Table of lattice parameter a and formation energy for crystals of space group P-31c that contain fluorine

Calculated with PBE+U in VASP: lattice parameter a and formation energy for 13 crystals of space group P-31c that contain fluorine. The mean atomic mass is fixed by the formula and is not a result of the runs.

```
crystal	mean atomic mass (u)	a (Å)	formation energy (eV/atom)
GaNiAgF6	38.9	5.43	-2.298
CrCdCuF6	38.0	5.45	-2.417
ZnCrCuF6	32.8	5.27	-2.422
LiCrAgF6	31.2	5.46	-2.482
CrAgPbF6	53.5	5.87	-2.536
CaNiCuF6	30.7	5.27	-2.778
LiGaNiF6	27.7	5.01	-2.804
BaFeAgF6	46.1	5.92	-2.880
CaCrCuF6	30.0	5.45	-3.006
SrVAgF6	40.0	5.84	-3.120
BaLiVF6	34.4	5.38	-3.587
CaLiVF6	23.5	5.22	-3.591
SrLiVF6	28.8	5.30	-3.591
```

Crystals with a larger lattice parameter a mostly have a higher mean atomic mass, with some exceptions. LiCrAgF6 and GaNiAgF6 go against this: LiCrAgF6 has the larger lattice parameter a (5.46 Å against 5.43 Å) but the lower mean atomic mass (31.2 u against 38.9 u). Similar lattice parameter a, different mean atomic mass: CrAgPbF6 at 5.87 Å and 53.5 u, SrVAgF6 at 5.84 Å and 40.0 u. Mean lattice parameter a: 5.70 Å for the 5 crystals that contain silver, 5.29 Å for the others. The largest lattice parameter a belongs to BaFeAgF6 (5.92 Å), the smallest lattice parameter a to LiGaNiF6 (5.01 Å).

These calculations do not show whether all of these crystals can be made. Some exist only on paper.